Logged here are 6 phosphorus-doped crystals with their maximum gap near the Fermi level, change in volume per atom and distance to the site's neighbours, computed at the LDA level using CP2K.

\begin{tabular}{lrrrrr}
\hline
crystal & crystal structure & defect & max. gap near the Fermi level (eV) & change in volume (\%) & mean distance to neighbours (Å) \\
\hline
PbSb2Te4 & R-3m & P-doped, cell of 28 atoms & 0.289 & -2.4 & 2.6602 \\
BiSb3Te5Se & R3m & P-doped, cell of 30 atoms & 0.210 & -2.3 & 2.6397 \\
MoS2 & P6\_3/mmc & P-doped, cell of 24 atoms & 0.374 & -1.0 & 2.3978 \\
Al2InAs3 & C222 & P-doped, cell of 24 atoms & 1.197 & -0.9 & 2.4237 \\
Si3Ge & Pmma & P-doped, cell of 32 atoms & 0.208 & -0.8 & 2.3221 \\
AlAs & zinc blende & P-doped, cell of 54 atoms & 0.237 & 0.3 & 2.4961 \\
\hline
\end{tabular}

Of the crystals listed, P-doped Al2InAs3 has the largest maximum gap near the Fermi level, at 1.197 eV, whilst P-doped Si3Ge has the smallest, at 0.208 eV. As far as this table goes, knowing the change in volume per atom of a crystal tells one little about its maximum gap near the Fermi level.